**Crystals that contain tungsten: minimum direct gap and formation energy**

This section collects minimum direct gap and formation energy for 9 crystals that contain tungsten. The values are results of rev-vdW-DF2 calculations carried out with Quantum ESPRESSO 7.5. The mean atomic mass listed in the table is not a calculated result. It follows directly from the chemical formula.

```
crystal	structure	minimum direct gap (eV)	formation energy (eV/atom)	mean atomic mass (u)
WMoTeS3	Cm	1.196	-0.7635	83.9
WMoTe3Se	P2_1/m	0.862	-0.2293	123.6
WMoTe3Se	P-3m1	0.882	-0.2132	123.6
WMoSe2S2	P-6m2	1.111	-0.8127	83.6
WMo3S8	Imm2	1.509	-1.0216	60.7
W4Te7Se	Pm	0.779	-0.0765	142.3
W4TeS7	R3m	1.509	-0.8325	90.6
W3MoSe8	Pmm2	1.121	-0.6102	106.6
WMoSe4	Cc	1.078	-0.6406	99.3
```

The mean minimum direct gap is 1.405 eV for the crystals outside the group of 6 that contain selenium, and 0.972 eV within that group. The minimum direct gap and the formation energy tend to move in opposite directions: a larger minimum direct gap usually comes with a lower formation energy. Not every pair follows the rule. For WMoTeS3 the minimum direct gap is 1.196 eV and for WMoSe2S2 it is 1.111 eV, yet the formation energy of WMoTeS3 (-0.7635 eV/atom) is higher than that of WMoSe2S2 (-0.8127 eV/atom). Calculations of this kind do not show whether all of these crystals can be made, and some of them exist only on paper.